Computed with r2SCAN (GPAW): density, band gap and mean nearest-neighbour distance for 18 crystals that contain selenium.

| crystal | structure | density (g/cm³) | band gap (eV) | mean nearest-neighbour distance (Å) |
|---|---|---|---|---|
| Pb3Te2Se | P-3m1 | 8.1 | 0.89 | 3.179 |
| Tl3BiSe3 | R3m | 7.9 | 1.21 | 2.875 |
| Hg2TeSe | P3m1 | 7.7 | 0.00 | 2.729 |
| ZnSe | rock salt | 6.4 | 0.00 | 2.659 |
| HfZnCu2Se4 | I-42m | 6.2 | 1.18 | 2.446 |
| Ge6Te2Se3S | C2/m | 5.7 | 0.00 | 2.763 |
| Ti5Se4 | I4/m | 5.6 | 0.00 | 2.602 |
| BeCdTeSe | Pmm2 | 5.4 | 1.48 | 2.445 |
| ZnSe | zinc blende | 5.3 | 1.90 | 2.448 |
| ZrTi3Se8 | P-4m2 | 5.0 | 0.00 | 2.529 |
| LiGa2CuSe4 | I-4 | 4.8 | 1.34 | 2.436 |
| LiInSe2 | I-42d | 4.4 | 2.11 | 2.568 |
| BaLi2Se2 | I4/mmm | 4.4 | 2.10 | 2.755 |
| Ga2SeS | Pmn2_1 | 4.2 | 1.88 | 2.392 |
| MgScSe2I | I-4m2 | 4.0 | 2.24 | 2.670 |
| Be4Se3S | P-43m | 3.8 | 3.06 | 2.178 |
| K5LiSe3 | P-62m | 2.3 | 1.84 | 2.934 |
| Li4SeS | P4/mmm | 2.3 | 3.48 | 2.520 |

Where the band gap is larger, the density is mostly lower. Compare Tl3BiSe3 and Ti5Se4: the band gap of Tl3BiSe3 is larger (1.21 eV against 0.00 eV), while its density is higher (7.9 g/cm³ against 5.6 g/cm³). For the 5 entries that contain lithium, the band gap averages 2.17 eV. The remaining ones average 1.06 eV.